Computed values of ionisation energy, electron affinity and band gap for films that contain oxygen

The 13 films that contain oxygen in the table below are compared by their ionisation energy, electron affinity and band gap, which were computed with GPAW 26.7.0 at the PBEsol level.

\begin{tabular}{lrrrrr}
\hline
crystal & crystal structure & film & ionisation energy (eV) & electron affinity (eV) & band gap (eV) \\
\hline
ZrO2(010) & Pnma & 6.0 Å & 7.41 & 2.522 & 4.9 \\
SrSO3(010) & P2\_1/m & 10.5 Å & 5.85 & 1.994 & 3.9 \\
MgTa2O6(100) & P4\_2/mnm & 9.5 Å & 8.08 & 4.768 & 3.3 \\
BaLaHfBiO6(001) & – & 9 Å, Bi at the surface & 5.30 & 2.486 & 2.8 \\
Hf3S2O4(101) & – & 9 Å, S at the surface & 7.02 & 4.731 & 2.3 \\
MgAs2O6(100) & P4\_2/mnm & 8.9 Å & 8.20 & 6.444 & 1.8 \\
Na2O(111) & antifluorite & 19.2 Å & 3.10 & 1.390 & 1.7 \\
WO3(100) & P4/ncc & 7.9 Å & 8.55 & 6.915 & 1.6 \\
SrMoSnO6(11-20) & P312 & 8.0 Å & 7.12 & 5.651 & 1.5 \\
TiO2(001) & – & 12 Å, O at the surface & 6.20 & 4.811 & 1.4 \\
Mg2Zn3SnO6(10-10) & – & 10 Å, Sn at the surface & 5.35 & 4.214 & 1.1 \\
SnSiO4(100) & Pmn2\_1 & 8.9 Å & 6.42 & 5.878 & 0.5 \\
Mg2ZnCdO4(001) & – & 12 Å, Cd at the surface & 4.54 & 4.033 & 0.5 \\
\hline
\end{tabular}

Of all the crystals in the table, WO3(100) has the highest ionisation energy at 8.55 eV, while Na2O(111) has the lowest ionisation energy at 3.10 eV. Crystals with a higher ionisation energy tend to have a larger electron affinity as well, although this is a general tendency and not a strict rule. When ZrO2(010) and TiO2(001) are compared, the tendency is reversed: ZrO2(010) has the higher ionisation energy, 7.41 eV against 6.20 eV, yet its electron affinity is smaller, 2.522 eV against 4.811 eV.